### Crystals that contain thallium and their band gap, density and volume per atom

For 9 crystals that contain thallium, the table gives the band gap, density and volume per atom. These values come from calculations with PBE, carried out in VASP. The mean atomic mass is not a calculated result. It follows directly from the formula.

```
crystal   structure  mean atomic mass (u)  band gap (eV)  density (g/cm³)  volume per atom (Å³)
VTlO3           R3m                    61           1.34             7.10                  14.2
TlPt5As      P4/mmm                   179           0.00            17.33                  17.2
K2CrTlF6      Fm-3m                    45           2.27             3.97                  18.8
Li2TlPb     Heusler                   106           0.00             8.03                  22.0
AlTlSeS      P4/mmm                    86           0.00             6.13                  23.2
Tl2Pt        I4/mcm                   201           0.00            14.28                  23.4
Na4Tl3Hg      P-4m2                   113           0.00             6.88                  27.3
NaTlCl2        R-3m                    75           3.24             4.35                  28.5
CsTlCl3       Fm-3m                    89           1.03             4.05                  36.4
```

There is a tendency here: where the density is higher, the mean atomic mass is mostly higher as well. One exception is VTlO3 compared with CsTlCl3. Although the density of VTlO3 is higher, at 7.10 g/cm³ against 4.05 g/cm³, its mean atomic mass of 61 u is lower than the 89 u of CsTlCl3. That CsTlCl3 is less dense than VTlO3 despite its heavier atoms follows from the room they take up. The volume per atom is 36.4 Å³ for CsTlCl3 and 14.2 Å³ for VTlO3, and since density is mean atomic mass divided by volume per atom, this accounts for the difference.